Computed Fermi velocity and density of states near the Fermi level in crystals with the half-Heusler structure

Using FLEUR MaX-R8.1 with PBE, I calculated the Fermi velocity and density of states near the Fermi level of 9 crystals with the half-Heusler structure, as listed below. All structures had been relaxed with PBEsol first, and the calculations here were done on those. I took the mean atomic mass directly from the formula, as it did not come out of the calculations.

| crystal | mean atomic mass (u) | mean Fermi velocity (×10⁵ m/s) | DOS within 0.2 eV of the Fermi level (states/eV per atom) |
|---|---|---|---|
| ZnAlAu | 96 | 12.02 | 0.3 |
| InCuAu | 125 | 10.95 | 0.4 |
| AlInPt | 112 | 10.88 | 0.4 |
| GaCuPt | 109 | 9.13 | 0.4 |
| MnPtSb | 124 | 7.86 | 0.3 |
| CoPtSi | 94 | 5.95 | 0.5 |
| TaNiSi | 89 | 3.90 | 0.7 |
| NbRuSi | 74 | 3.20 | 1.2 |
| NbPtSi | 105 | 2.30 | 1.3 |

The Fermi velocity ranged from 2.30 ×10⁵ m/s for NbPtSi up to 12.02 ×10⁵ m/s for ZnAlAu. There was a general tendency for a higher Fermi velocity to go with a lower density of states near the Fermi level. This did not hold for InCuAu compared with MnPtSb. With a higher Fermi velocity of 10.95 ×10⁵ m/s against 7.86 ×10⁵ m/s, InCuAu still had a higher density of states near the Fermi level, 0.4 states/eV per atom against 0.3 states/eV per atom.